Films with (11-20) faces, calculated band gap, electron affinity and ionisation energy

The table lists band gap, electron affinity and ionisation energy for 14 films with (11-20) faces, calculated with HSEsol in VASP. The calculations use structures relaxed with PBEsol.

```
crystal           crystal structure             film  band gap (eV)  electron affinity (eV)  ionisation energy (eV)
BaAgBi(11-20)              P6_3/mmc            9.8 Å           0.79                     3.0                   3.839
AlBSbAs(11-20)                  R3m            7.7 Å           1.20                     4.2                   5.420
Mg3P2(11-20)                  P-3m1           10.3 Å           1.47                     3.3                   4.787
Al4SbAs2P(11-20)                R3m            8.1 Å           1.49                     4.1                   5.625
Al2SbP(11-20)                  P3m1            8.2 Å           1.84                     3.7                   5.563
CaScTlN2(11-20)                 R3m            6.8 Å           2.07                     2.1                   4.180
ZnCdTeSe(11-20)                P3m1            8.5 Å           2.38                     3.6                   6.027
AlIn2AsP2(11-20)               P3m1            4.1 Å           2.50                     3.5                   5.963
ZnCdHgTe3(11-20)               P3m1            4.5 Å           2.54                     3.2                   5.755
Si5Sn(11-20)                   P3m1  4.0 Å, H-capped           2.74                     2.8                   5.541
Al5As2P3(11-20)                 R3m            3.9 Å           2.79                     3.6                   6.376
ZnHgS2(11-20)                  P3m1            3.9 Å           3.23                     3.5                   6.775
Ge(11-20)                  P6_3/mmc  4.0 Å, H-capped           3.45                     2.5                   5.900
KBrO3(11-20)                    R3m            8.9 Å           5.67                     2.0                   7.698
```

Where the ionisation energy is higher, the band gap is mostly larger as well. ZnCdTeSe(11-20) departs from this. Its ionisation energy is higher than that of Si5Sn(11-20) (6.027 eV against 5.541 eV), yet its band gap is smaller (2.38 eV against 2.74 eV).

The 3 crystals that contain antimony have a mean band gap of 1.51 eV, the others one of 2.69 eV. KBrO3(11-20) has the largest band gap in the table, 5.67 eV. The smallest band gap, 0.79 eV, belongs to BaAgBi(11-20).